We calculated the formation energy and net spin moment per atom of 15 crystals that contain magnesium with PBE, using VASP, and collect the values below.

```json
[
  {"crystal": "MgV2O4 (Cmcm)", "formation energy (eV/atom)": -2.34, "net moment per atom (μB)": 0.5},
  {"crystal": "Mg2Zn2CdCuO6 (Cm)", "formation energy (eV/atom)": -1.57, "net moment per atom (μB)": 0.1},
  {"crystal": "MgCd2CuO4 (P3m1)", "formation energy (eV/atom)": -1.20, "net moment per atom (μB)": 0.1},
  {"crystal": "MgCdCu2O4 (P3m1)", "formation energy (eV/atom)": -1.08, "net moment per atom (μB)": 0.2},
  {"crystal": "EuMg2Sb2 (P-3m1)", "formation energy (eV/atom)": -0.74, "net moment per atom (μB)": 1.4},
  {"crystal": "MgCr4CuSe8 (F-43m)", "formation energy (eV/atom)": -0.59, "net moment per atom (μB)": 0.8},
  {"crystal": "BaMgMnSn2 (P4/nmm)", "formation energy (eV/atom)": -0.31, "net moment per atom (μB)": 0.0},
  {"crystal": "Mg6Fe16P7 (Fm-3m)", "formation energy (eV/atom)": -0.30, "net moment per atom (μB)": 0.2},
  {"crystal": "MgTiNi (P6_222)", "formation energy (eV/atom)": -0.17, "net moment per atom (μB)": 0.3},
  {"crystal": "MgCoNi (Amm2)", "formation energy (eV/atom)": -0.12, "net moment per atom (μB)": 0.6},
  {"crystal": "Mg4CoCu (P6_222)", "formation energy (eV/atom)": -0.02, "net moment per atom (μB)": 0.1},
  {"crystal": "LaMg2MnAl2 (Cmcm)", "formation energy (eV/atom)": 0.02, "net moment per atom (μB)": 0.5},
  {"crystal": "Ca5Mg4Co2 (Pbam)", "formation energy (eV/atom)": 0.09, "net moment per atom (μB)": 0.0},
  {"crystal": "MgCo22C6 (Fm-3m)", "formation energy (eV/atom)": 0.13, "net moment per atom (μB)": 0.9},
  {"crystal": "Mg4InFe (Cmcm)", "formation energy (eV/atom)": 0.14, "net moment per atom (μB)": 0.0}
]
```

Knowing the net spin moment per atom of a crystal here says little about its formation energy.